### Table of density of states near the Fermi level and change in volume per atom for point defects in crystals that contain niobium

Below are 6 point defects in crystals that contain niobium with their density of states near the Fermi level and change in volume per atom. All values are calculated, with PBE in the unnamed code.

| crystal | crystal structure | defect | DOS within 0.4 eV of the Fermi level (states/eV per atom) | change in volume (%) |
|---|---|---|---|---|
| NbVW2 | P2/m | 25% Re | 0.64 | −1.13 |
| ScNbB2 | Pmn2_1 | N-doped, cell of 32 atoms | 0.51 | −0.72 |
| NbAs2 | I4/mmm | 11.1% Ti | 0.48 | −0.46 |
| NbMoN2 | Pmm2 | Ta-doped, cell of 32 atoms | 0.40 | 0.02 |
| Nb6AlSiC4 | P-6m2 | Zn-doped, cell of 48 atoms | 0.37 | −0.02 |
| TiTa2NbC4 | R3m | Zr-doped, cell of 32 atoms | 0.33 | 1.58 |

No crystal here has a density of states near the Fermi level above that of NbVW2 with 25% Re (0.64 states/eV per atom) or below that of Zr-doped TiTa2NbC4 (0.33 states/eV per atom). As a rule, the change in volume per atom falls as the density of states near the Fermi level rises in this table, though not in every case. I note Ta-doped NbMoN2 and Zn-doped Nb6AlSiC4 as one departure from the rule. The density of states near the Fermi level of Ta-doped NbMoN2 (0.40 states/eV per atom) is higher than that of Zn-doped Nb6AlSiC4 (0.37 states/eV per atom), and still its change in volume per atom, 0.02 %, is larger than −0.02 %.